The table below lists the Poisson's ratio and band gap of 8 crystals of space group P-6m2 that contain scandium, all calculated with PBEsol in the unnamed plane-wave code.

```
crystal    Poisson's ratio  band gap (eV)
LaSc7               0.2673           0.00
Lu2ScAlO6           0.3057           2.88
Sc3AlN4             0.3127           0.91
Sc2GaN3             0.3165           0.84
Sc2GaInO6           0.3377           2.37
ScAlBi2O6           0.3582           1.15
LaScIn2O6           0.4180           1.08
ScAl3C3             0.4209           0.00
```

In this table, the band gap and the Poisson's ratio show no clear relation to each other. If the table is divided into the 4 crystals that contain oxygen and the others, the mean band gap of the two groups is 1.87 eV and 0.44 eV respectively.